Table of substitution energy and density of states near the Fermi level for molybdenum-doped crystals

The table lists 9 molybdenum-doped crystals. For each one it gives the substitution energy and density of states near the Fermi level. All values were calculated with PBE in GPAW.

| crystal | crystal structure | defect | substitution energy (eV) | DOS within 0.4 eV of the Fermi level (states/eV per atom) |
|---|---|---|---|---|
| ZrHfC2 | R-3m | Mo-doped, cell of 28 atoms | 2.0 | 0.21 |
| TaNbC | P3m1 | Mo-doped, cell of 27 atoms | 0.7 | 0.39 |
| ZrTi2N3 | P-3m1 | Mo-doped, cell of 24 atoms | 2.8 | 0.40 |
| ZrTiN2 | R-3m | Mo-doped, cell of 28 atoms | 2.7 | 0.42 |
| Al4W | I4/m | Mo-doped, cell of 25 atoms | -0.5 | 0.46 |
| TiVSi4 | P2_1/m | Mo-doped, cell of 24 atoms | 0.5 | 0.50 |
| TiNbSi2 | Immm | Mo-doped, cell of 32 atoms | 0.4 | 0.52 |
| ZrTi2H3 | Ama2 | Mo-doped, cell of 24 atoms | 0.6 | 0.64 |
| V | bcc | Mo-doped, cell of 32 atoms | -0.3 | 1.59 |

As a rule, a higher substitution energy comes with a lower density of states near the Fermi level. There may be exceptions. The trend is not strict. For Mo-doped ZrTi2H3 the substitution energy is 0.6 eV, for Mo-doped Al4W it is -0.5 eV. So Mo-doped ZrTi2H3 has the higher substitution energy. But the density of states near the Fermi level of Mo-doped ZrTi2H3 (0.64 states/eV per atom) is higher than that of Mo-doped Al4W (0.46 states/eV per atom). Of all crystals in the table, Mo-doped V has the highest density of states near the Fermi level (1.59 states/eV per atom). Mo-doped ZrHfC2 has the lowest density of states near the Fermi level (0.21 states/eV per atom). We treat neutral defects only. The energies assume exchange of atoms with the pure elements.